### Crystals of space group Imma: band gap, mean nearest-neighbour distance and formation energy

The table lists the calculated band gap, mean nearest-neighbour distance and formation energy of 10 crystals of space group Imma, obtained with PBEsol in Quantum ESPRESSO.

| crystal | band gap (eV) | mean nearest-neighbour distance (Å) | formation energy (eV/atom) |
|---|---|---|---|
| SrZrO3 | 3.60 | 2.17 | −3.396 |
| Zr2CN | 0.00 | 2.30 | −1.498 |
| HfVMn | 0.00 | 2.61 | −0.260 |
| VRu | 0.00 | 2.52 | −0.216 |
| Nb2CN | 0.00 | 2.18 | −0.945 |
| BaZrGe2O7 | 2.23 | 1.98 | −2.350 |
| BaPbO3 | 0.26 | 2.27 | −1.797 |
| WMoO6 | 0.18 | 1.82 | −2.078 |
| TiNbC2 | 0.00 | 2.18 | −0.811 |
| MgGa2O4 | 2.66 | 1.91 | −2.217 |

A higher formation energy tends to go with a larger mean nearest-neighbour distance. The tendency does not hold for WMoO6 and SrZrO3: the formation energy of WMoO6 is higher (−2.078 eV/atom against −3.396 eV/atom), while its mean nearest-neighbour distance is smaller (1.82 Å against 2.17 Å). The comparison of TiNbC2 with Zr2CN also runs counter to the tendency. The formation energy of TiNbC2 is higher (−0.811 eV/atom against −1.498 eV/atom), while its mean nearest-neighbour distance (2.18 Å) is smaller than that of Zr2CN (2.30 Å). WMoO6 has the smallest mean nearest-neighbour distance (1.82 Å), and HfVMn the largest (2.61 Å).